### Crystals that contain iridium: Fermi velocity and density of states near the Fermi level

Calculations with FLEUR MaX-R8.1 at the WC level furnish the Fermi velocity and density of states near the Fermi level of the 13 crystals that contain iridium collected in the following table. The calculations start from structures that had been relaxed with PBEsol. The mean atomic mass is not a result of the calculations but follows directly from the chemical formula.

```
crystal      structure  mean Fermi velocity (×10⁵ m/s)  DOS within 0.2 eV of the Fermi level (states/eV per atom)  mean atomic mass (u)
Ir2Sb     antifluorite                             9.9                                                       0.33                   169
LiAl2Ir        Heusler                             7.8                                                       0.39                    63
NiIrSiGe          P4mm                             4.8                                                       0.39                    88
Al3Ir             R-3m                             6.3                                                       0.40                    68
MnAlNiIr          Pmmm                             4.1                                                       0.43                    83
AlCuIr    half-Heusler                             5.0                                                       0.45                    94
Al2RhIr           P3m1                             4.5                                                       0.69                    87
ZnIr         CsCl type                             4.7                                                       0.90                   129
Cu2RhIr           P3m1                             3.7                                                       0.93                   106
ScIr3       Cu3Au type                             4.1                                                       1.01                   155
IrTeO             P3m1                             2.4                                                       1.02                   112
CoIr              P3m1                             3.5                                                       1.07                   126
PtIr            P4/mmm                             4.6                                                       1.36                   194
```

The Fermi velocity is highest for Ir2Sb, with 9.9 ×10⁵ m/s, and lowest for IrTeO, with 2.4 ×10⁵ m/s. There is a general tendency for the density of states near the Fermi level to be lower in those crystals whose Fermi velocity is higher. Compare PtIr with Cu2RhIr. With 4.6 ×10⁵ m/s against 3.7 ×10⁵ m/s, PtIr has a higher Fermi velocity, yet its density of states near the Fermi level of 1.36 states/eV per atom is higher than the 0.93 states/eV per atom of Cu2RhIr.